## Table of crystals that contain sodium: minimum direct gaps

Calculated minimum direct gaps are given for 11 crystals that contain sodium. The calculations were done with PBEsol in GPAW 26.7.0. For the structures, an earlier relaxation with PBE was used. Unlike the other columns, the mean atomic mass is taken from the formula. No calculation is needed for it.

```
crystal,minimum direct gap (eV),mean atomic mass (u)
NaLiNbVS6 (R3),0.7,36.61
Na2SnPbI6 (P4/m),1.0,113.33
NaTaO3 (Pnma),2.5,50.39
NaLaSn2O6 (Fm-3m),1.2,49.53
Na2TeO4 (Fddd),2.3,33.94
KNaGeAs2 (Ima2),0.7,56.91
NaTaO3 (Cmcm),3.7,50.39
NaMn2InTe4 (I-42m),1.4,94.76
NaSi (I4_1/acd),0.9,25.54
Na2O (antifluorite),1.9,20.66
NaScTi2O6 (I-42m),2.1,25.97
```

No clear tendency links the minimum direct gap to the mean atomic mass in these data. If only the 6 crystals that contain oxygen are taken, the mean minimum direct gap is 2.3 eV. For the others, the mean is 0.9 eV.